### Crystals of three elements compared by densities of states near the Fermi level

The table below gives the densities of states near the Fermi level of 7 crystals of three elements, calculated with revTPSS in VASP. Keep in mind that the structures were not relaxed with the same method: the relaxation was done with PBE. Unlike the other columns, the mean atomic mass needs no calculation, since the formula alone fixes it.

```
crystal,structure,DOS within 0.2 eV of the Fermi level (states/eV per atom),mean atomic mass (u)
Fe3Co2Pt,P2/m,0.658,80.1
Ge3Sn4Pb3,Imm2,0.199,131.4
Pt3IrSi4,I4mm,0.159,111.2
WGeO4,I-4m2,0.108,53.4
NiCuRu,I4mm,1.261,74.4
HfSnSe4,Cmmm,0.174,102.2
YHfRu2,P4/mmm,0.403,117.4
```

The density of states near the Fermi level runs from 0.108 states/eV per atom for WGeO4 up to 1.261 states/eV per atom for NiCuRu. The mean atomic mass and the density of states near the Fermi level of these crystals do not follow each other in any clear way.